The table below covers 15 crystals of space group P3m1. The band gaps in it were calculated with HSE06+D3(BJ), using VASP 6.6.1. Just so it's clear, the relaxation of the structures was done earlier, with PBEsol. The mean atomic mass column is just worked out from the formula of each crystal.

```
crystal,band gap (eV),mean atomic mass (u)
BaSrZnAs2,0.0,88
ZnHgO2,0.4,74
Hg3Te2S,0.0,148
Zn5SnS6,1.0,53
Ga3AlAs4,1.5,67
GaInP2,1.5,62
ZnCdO2,1.5,52
Ga2AsP,1.7,61
AlGa2InSb4,0.6,96
ZnCdTeSe,0.8,96
Mg4Te3Se,2.9,70
CdHgS2,1.2,94
AlIn2SbAs2,0.2,88
Zn2Be2SeS3,4.0,40
Mg2Zn2SeS3,3.2,44
```

If you sort by mean atomic mass, the band gap mostly goes down, so a higher mean atomic mass tends to come with a smaller band gap. If you compare Mg4Te3Se with Zn5SnS6, it goes against the trend. Mg4Te3Se has the higher mean atomic mass (70 u against 53 u), and still its band gap (2.9 eV) is larger than that of Zn5SnS6 (1.0 eV). Another case of the same kind is AlGa2InSb4 next to BaSrZnAs2. Here AlGa2InSb4 sits at 96 u in mean atomic mass and BaSrZnAs2 at 88 u, so AlGa2InSb4 is the one whose mean atomic mass is higher. Even so, AlGa2InSb4 has a band gap of 0.6 eV, which is larger than the 0.0 eV of BaSrZnAs2. Averaged over the 4 crystals that contain selenium, the band gap is 2.7 eV, while the others come to 0.9 eV.